For 19 crystals of space group Pmm2 we list here the maximum zone-centre phonon frequencies without LO shift, which were obtained from calculations with PET-OMat-S+D3(BJ), carried out in UPET. The mean atomic mass is listed alongside the calculated values, although it follows simply from the composition given by the formula.

```
crystal     max. phonon at Γ, no LO shift (cm⁻¹)  mean atomic mass (u)
Ta2NbVO10                                  874.6                    48
Ta2NbSbO10                                 858.9                    53
Hf2BrN2Cl                                  681.4                    83
Sc2AlInN4                                  669.8                    36
Zr2BrN2Cl                                  646.1                    54
Ti2BrN2Cl                                  633.4                    40
YGa2InN4                                   610.2                    50
BeCdTeSe                                   473.9                    82
WMo3S8                                     459.8                    61
RbYTeO                                     389.5                    79
CaMgAsI                                    340.7                    67
Cd4PTe2Br                                  327.8                   102
W2TeSe3                                    298.3                   122
AlAuTeSe                                   280.7                   108
ZnHgTeS                                    245.0                   106
ZnPbTeSe                                   205.8                   120
ZnCdTeSe                                   185.5                    96
SrPbAsBr                                   177.0                   112
CdPbTeSe                                   157.2                   132
```

The mean atomic mass broadly moves against the maximum zone-centre phonon frequency without LO shift, so that crystals whose maximum zone-centre phonon frequency without LO shift is higher tend to have a mean atomic mass that is lower. Compare Hf2BrN2Cl and YGa2InN4. Although the maximum zone-centre phonon frequency without LO shift of Hf2BrN2Cl is higher (681.4 cm⁻¹ against 610.2 cm⁻¹), its mean atomic mass (83 u) is higher than the 50 u of YGa2InN4. W2TeSe3 and ZnCdTeSe form another such case. The maximum zone-centre phonon frequency without LO shift of W2TeSe3 (298.3 cm⁻¹) is higher than that of ZnCdTeSe (185.5 cm⁻¹), and still the mean atomic mass of W2TeSe3 is higher, at 122 u compared with 96 u. Of the crystals listed, Ta2NbVO10 has the highest maximum zone-centre phonon frequency without LO shift, 874.6 cm⁻¹, and CdPbTeSe the lowest, at 157.2 cm⁻¹. Averaged over the 3 crystals that contain lead, the maximum zone-centre phonon frequency without LO shift comes to 180.0 cm⁻¹, compared with 498.5 cm⁻¹ for the remainder.